# Results for point defects in crystals that contain boron: distance to the site's neighbours, density of states near the Fermi level and change in volume per atom

Below are 9 point defects in crystals that contain boron with their distance to the site's neighbours, density of states near the Fermi level and change in volume per atom, as calculated in the unnamed code with HSE06.

```
crystal  crystal structure                      defect  mean distance to neighbours (Å)  DOS within 0.4 eV of the Fermi level (states/eV per atom)  change in volume (%)
VB2                 P6/mmm  Al-doped, cell of 24 atoms                           1.9274                                                        0.3                  5.59
Ru2B3             P6_3/mmc                    4.17% Ga                           2.0469                                                        0.2                  2.70
WB2               P6_3/mmc  Al-doped, cell of 48 atoms                           1.9089                                                        0.2                  2.54
ScB2                P6/mmm   O-doped, cell of 24 atoms                           2.0642                                                        0.2                  0.71
B13C2                 R-3m   O-doped, cell of 60 atoms                           1.8815                                                        0.1                  0.44
AgBF5                 P4/n                      2.5% O                           1.9190                                                        0.2                 −0.68
YB6                  Pm-3m   C-doped, cell of 28 atoms                           1.6446                                                        0.1                 −0.75
HfB2                P6/mmm  Nb-doped, cell of 24 atoms                           2.4898                                                        0.1                 −1.06
ZrB2                P6/mmm   W-doped, cell of 24 atoms                           2.4894                                                        0.1                 −2.33
```

There is a rough trend that the density of states near the Fermi level is higher where the change in volume per atom is larger. O-doped B13C2 and AgBF5 with 2.5% O go the other way. Although the change in volume per atom of O-doped B13C2 (0.44 %) is larger than that of AgBF5 with 2.5% O (−0.68 %), the density of states near the Fermi level of O-doped B13C2 (0.1 states/eV per atom) is lower than that of AgBF5 with 2.5% O (0.2 states/eV per atom). Al-doped VB2 comes out with the largest change in volume per atom, at 5.59 %, while W-doped ZrB2 has the smallest change in volume per atom, at −2.33 %.